### Crystals of space group P6_3mc: calculated band gaps

The following table gives band gaps for 13 crystals of space group P6_3mc. The values were obtained with PBE, as implemented in CP2K. The geometries were taken from an earlier relaxation with PBEsol. The column with the mean atomic mass follows from the formula alone.

```
crystal   band gap (eV)  mean atomic mass (u)
TiSiO4            4.102                    23
Ca2SiO4           3.335                    25
Mg2Ti3O8          2.805                    25
Sc5C3N            0.000                    31
ZrSiO4            4.903                    31
TiGeC2            1.387                    36
SiGe6O8           2.682                    39
HfSiO4            4.803                    45
MoN               0.000                    55
TaSiC2            0.000                    58
CaGe2             0.000                    62
MnFe4W            0.000                    77
TaC               0.000                    96
```

In general, the band gap is smaller where the mean atomic mass is higher. The tendency fails for HfSiO4 and Sc5C3N. Although HfSiO4 has the higher mean atomic mass, 45 u against 31 u, its band gap of 4.803 eV is larger than the 0.000 eV of Sc5C3N.

Crystals that contain oxygen, 6 in this table, reach a mean band gap of 3.772 eV. The remaining crystals have a mean of 0.198 eV. Along TiSiO4 4.102 eV, ZrSiO4 4.903 eV, HfSiO4 4.803 eV, where a single element moves down its group, the band gap goes up at some steps and down at others.